Films that contain rubidium: electron affinity, minimum direct gap and ionisation energy

For 10 films that contain rubidium, the electron affinity, minimum direct gap and ionisation energy were calculated with HSE06@PBE, using GPAW, and are listed in the table. Before these calculations, all structures were relaxed with r2SCAN.

| crystal | crystal structure | film | electron affinity (eV) | minimum direct gap (eV) | ionisation energy (eV) |
|---|---|---|---|---|---|
| RbAuI3(100) | C2/m | 11.7 Å | 4.4 | 1.4 | 5.6 |
| Rb2PdC2(11-20) | P-3m1 | 8.0 Å | 1.8 | 1.9 | 3.6 |
| RbInTe2(101) | I4/mcm | 8.5 Å | 3.0 | 2.3 | 5.1 |
| RbKS3(100) | Cmc2_1 | 7.4 Å | 2.5 | 2.7 | 5.2 |
| Rb2S(111) | antifluorite | 9.0 Å | 1.0 | 2.8 | 3.7 |
| Rb2TeCl6(111) | Fm-3m | 18.3 Å | 3.2 | 3.5 | 6.6 |
| Rb2ICl(110) | P4/mmm | 8.8 Å | 1.5 | 4.5 | 5.9 |
| RbNaF2(110) | P4/mmm | 7.9 Å | 0.8 | 6.3 | 7.2 |
| RbF(001) | rock salt | 17.2 Å | 0.7 | 6.9 | 7.5 |
| Rb2SiF6(110) | Fm-3m | 8.9 Å | 1.2 | 8.6 | 9.9 |

As a rule, the minimum direct gap is smaller where the electron affinity is larger, though the trend is not strict. Compare Rb2TeCl6(111) with Rb2PdC2(11-20): the electron affinity is 3.2 eV for Rb2TeCl6(111) and 1.8 eV for Rb2PdC2(11-20), so Rb2TeCl6(111) has the larger electron affinity. Its minimum direct gap, however, is larger, 3.5 eV against 1.9 eV. On average, the electron affinity is 0.9 eV for the 3 crystals that contain fluorine, and 2.5 eV for the rest. Of all entries, RbF(001) shows the smallest electron affinity, 0.7 eV, while RbAuI3(100) shows the largest, 4.4 eV.